Crystals that contain oxygen: volume per atom and density

For this report I calculated the volume per atom and density of 9 crystals that contain oxygen, using HSE06 in VASP 6.6.1, and the results are gathered in the table below.

```json
[
  {"crystal": "SnO2 (Pa-3)", "volume per atom (Å³)": 11.0, "density (g/cm³)": 7.581},
  {"crystal": "ZrSnO4 (Pmmn)", "volume per atom (Å³)": 11.3, "density (g/cm³)": 6.700},
  {"crystal": "LaGaO3 (R-3c)", "volume per atom (Å³)": 11.8, "density (g/cm³)": 7.241},
  {"crystal": "BaCaScTaO6 (F-43m)", "volume per atom (Å³)": 13.4, "density (g/cm³)": 6.183},
  {"crystal": "Ba2LuRuO6 (Fm-3m)", "volume per atom (Å³)": 14.2, "density (g/cm³)": 7.565},
  {"crystal": "SrO (CsCl type)", "volume per atom (Å³)": 15.0, "density (g/cm³)": 5.732},
  {"crystal": "SiO2 (P4_12_12)", "volume per atom (Å³)": 15.2, "density (g/cm³)": 2.192},
  {"crystal": "Si2SnO6 (C222)", "volume per atom (Å³)": 16.2, "density (g/cm³)": 3.094},
  {"crystal": "SnSiO4 (I-4)", "volume per atom (Å³)": 18.4, "density (g/cm³)": 3.163}
]
```

Looking at the volume per atom, the two ends of the range are SnSiO4 at 18.4 Å³ and SnO2 at 11.0 Å³. On the whole, crystals with a larger volume per atom have a lower density, although the pattern is not perfect.

Ba2LuRuO6 and ZrSnO4 are a case where the tendency fails, since Ba2LuRuO6 has the larger volume per atom (14.2 Å³ compared with 11.3 Å³) but a density that is higher (7.565 g/cm³ compared with 6.700 g/cm³). The higher density of Ba2LuRuO6 compared with ZrSnO4, despite its larger volume per atom, is explained by its heavier atoms: the mean atomic mass is 65 u for Ba2LuRuO6 and 46 u for ZrSnO4. Since density is mean atomic mass over volume per atom, the heavier atoms more than make up for the extra space. The 3 crystals that contain silicon have a mean volume per atom of 16.6 Å³, whereas the others have a mean of 12.8 Å³. SrO (volume per atom 15.0 Å³) and SiO2 (volume per atom 15.2 Å³) are nearly identical in volume per atom but not in density, which is 5.732 g/cm³ and 2.192 g/cm³ respectively.